Crystals that contain boron, calculated band gap on the k-point mesh, net spin moment per atom and formation energy

This page collects calculated band gap on the k-point mesh, net spin moment per atom and formation energy for 11 crystals that contain boron. The calculations were carried out in VASP at the PBE+U level. A gap below 0.1 eV counts as zero.

| crystal | gap on the k-point mesh (eV) | net moment per atom (μB) | formation energy (eV/atom) |
|---|---|---|---|
| Gd3Ru6Sn2B2 (P-62m) | 0.00 | 1.597 | −0.164 |
| Eu2MgSi2B (Fddd) | 0.00 | 2.392 | −0.230 |
| CaNiB3O7 (Cmme) | 0.00 | 0.083 | −2.634 |
| Gd3Mn4Co7B4 (Cmmm) | 0.00 | 0.439 | −0.265 |
| GdLuNi8B2 (P6/mmm) | 0.00 | 0.586 | −0.498 |
| Fe2BO4 (Pnma) | 1.06 | 0.143 | −2.078 |
| MgVB2O6 (P-1) | 1.71 | 0.000 | −2.794 |
| CrPbBO4 (Pnma) | 2.67 | 0.000 | −2.344 |
| HfMn3B2O8 (Pmc2_1) | 2.76 | 0.357 | −2.760 |
| Rb3GdB2O6 (Pnnm) | 3.04 | 0.583 | −2.770 |
| Ba2NiB6O12 (R-3) | 4.76 | 0.095 | −2.876 |

Crystals with a higher formation energy tend to have a smaller band gap on the k-point mesh. An exception is found for Fe2BO4 and CaNiB3O7: the formation energy of Fe2BO4 is higher (−2.078 eV/atom against −2.634 eV/atom), yet its band gap on the k-point mesh is larger (1.06 eV against 0.00 eV). Averaged over the 7 crystals that contain oxygen, the formation energy is −2.608 eV/atom. For the remaining crystals, the average is −0.289 eV/atom.